## Density of states near the Fermi level and maximum zone-centre phonon frequency without LO shift of crystals that contain titanium

Listed here are 7 crystals that contain titanium with their density of states near the Fermi level and maximum zone-centre phonon frequency without LO shift, calculated at the PW91 level using SIESTA.

| crystal | DOS within 0.2 eV of the Fermi level (states/eV per atom) | max. phonon at Γ, no LO shift (cm⁻¹) |
|---|---|---|
| TiIr (CsCl type) | 1.7 | 174 |
| TiNi (CsCl type) | 1.4 | 205 |
| TiRu (CsCl type) | 0.3 | 218 |
| TiAl3 (I4/mmm) | 0.4 | 340 |
| TiAl2Rh (P4/mmm) | 0.8 | 369 |
| TiAl2Cu (P4/mmm) | 0.5 | 372 |
| Ba2TiTaO6 (P4/mmm) | 0.2 | 580 |

- Of the crystals in the table, TiIr has the highest density of states near the Fermi level (1.7 states/eV per atom) and Ba2TiTaO6 the lowest (0.2 states/eV per atom).
- As a tendency, the density of states near the Fermi level and the maximum zone-centre phonon frequency without LO shift run in opposite directions: the crystals whose density of states near the Fermi level is higher mostly have a maximum zone-centre phonon frequency without LO shift that is lower.
- The tendency does not hold for TiAl2Rh and TiRu. The density of states near the Fermi level is 0.8 states/eV per atom for TiAl2Rh and 0.3 states/eV per atom for TiRu, so it is higher for TiAl2Rh, whereas the maximum zone-centre phonon frequency without LO shift of TiAl2Rh (369 cm⁻¹) is higher than that of TiRu (218 cm⁻¹).